### Crystals that contain strontium: minimum optical phonon frequency, formation energy and maximum zone-centre phonon frequency without LO shift

Below are 7 crystals that contain strontium. The columns give their minimum optical phonon frequency, formation energy and maximum zone-centre phonon frequency without LO shift. These values come from MACE-MPA-0 calculations in MACE.

```
crystal             min. optical phonon at Γ (cm⁻¹)  formation energy (eV/atom)  max. phonon at Γ, no LO shift (cm⁻¹)
Sr2LaNbO6 (P4/mmm)                          -299.53                      -2.848                                 741.2
SrTi2PbO6 (I-42m)                           -154.42                      -2.877                                 773.0
SrCaRu2O6 (I-42m)                           -123.27                      -1.916                                 620.0
SrTiRuPbO6 (P4mm)                            -63.47                      -2.183                                 647.5
SrTa2PbO6 (P4/mmm)                            53.48                      -2.635                                 556.6
SrCuP (P6_3/mmc)                              86.27                      -0.829                                 238.2
SrCaTeS (R3m)                                 93.94                      -1.894                                 191.7
```

The maximum zone-centre phonon frequency without LO shift mostly falls as the formation energy grows. A few crystals may break this pattern. An exception: SrCaRu2O6 has a formation energy of -1.916 eV/atom, above the -2.635 eV/atom of SrTa2PbO6. Its maximum zone-centre phonon frequency without LO shift, 620.0 cm⁻¹, is higher than the 556.6 cm⁻¹ of SrTa2PbO6.

The table lists imaginary phonon frequencies as negative numbers. Any imaginary frequency means the structure is unstable as given.